## Maximum shift of a host atom and outward shift of the neighbours of point defects in crystals that contain indium, calculated

The table below lists maximum shift of a host atom and outward shift of the neighbours for 8 point defects in crystals that contain indium. All values were calculated with SevenNet-l3i5 in SevenNet.

```json
[
  {"crystal": "GaInO3", "crystal structure": "R3c", "defect": "Ga vacancy, cell of 39 atoms", "max. shift of a host atom (Å)": 0.2, "mean outward shift of neighbours (Å)": 0.2},
  {"crystal": "AlInCuO4", "crystal structure": "R3m", "defect": "O vacancy (next to 1 Cu and 3 In), cell of 27 atoms", "max. shift of a host atom (Å)": 0.1, "mean outward shift of neighbours (Å)": 0.0},
  {"crystal": "Mg2Al3InO8", "crystal structure": "Cm", "defect": "O vacancy (site 7 of 8), cell of 55 atoms", "max. shift of a host atom (Å)": 0.1, "mean outward shift of neighbours (Å)": -0.1},
  {"crystal": "AlIn2N3", "crystal structure": "P3m1", "defect": "N vacancy (site 2 of 6), cell of 35 atoms", "max. shift of a host atom (Å)": 0.2, "mean outward shift of neighbours (Å)": -0.2},
  {"crystal": "Ga8In2Sb5As5", "crystal structure": "Cm", "defect": "As vacancy (site 2 of 5), cell of 39 atoms", "max. shift of a host atom (Å)": 0.7, "mean outward shift of neighbours (Å)": -0.2},
  {"crystal": "InAlN2", "crystal structure": "Pmn2_1", "defect": "Al-on-In antisite, cell of 32 atoms", "max. shift of a host atom (Å)": 0.2, "mean outward shift of neighbours (Å)": -0.2},
  {"crystal": "AlIn2P2N", "crystal structure": "P3m1", "defect": "N-on-P antisite (next to 1 Al and 3 In), cell of 24 atoms", "max. shift of a host atom (Å)": 0.4, "mean outward shift of neighbours (Å)": -0.3},
  {"crystal": "In4SbP3", "crystal structure": "P-43m", "defect": "In vacancy, cell of 31 atoms", "max. shift of a host atom (Å)": 2.0, "mean outward shift of neighbours (Å)": -0.6}
]
```

The Ga vacancy in GaInO3 has the largest outward shift of the neighbours in the table, at 0.2 Å. The In vacancy in In4SbP3 has the smallest, at -0.6 Å. Sorting by maximum shift of a host atom roughly reverses the order by outward shift of the neighbours. A larger maximum shift of a host atom mostly means a smaller outward shift of the neighbours. Compare the Ga vacancy in GaInO3 and the O vacancy in Mg2Al3InO8. Maximum shift of a host atom: 0.2 Å and 0.1 Å. Outward shift of the neighbours: 0.2 Å and -0.1 Å. So the Ga vacancy in GaInO3 has the larger maximum shift of a host atom but the larger outward shift of the neighbours. For crystals that contain oxygen (3 of them), the average outward shift of the neighbours is 0.0 Å. For the others it is -0.3 Å.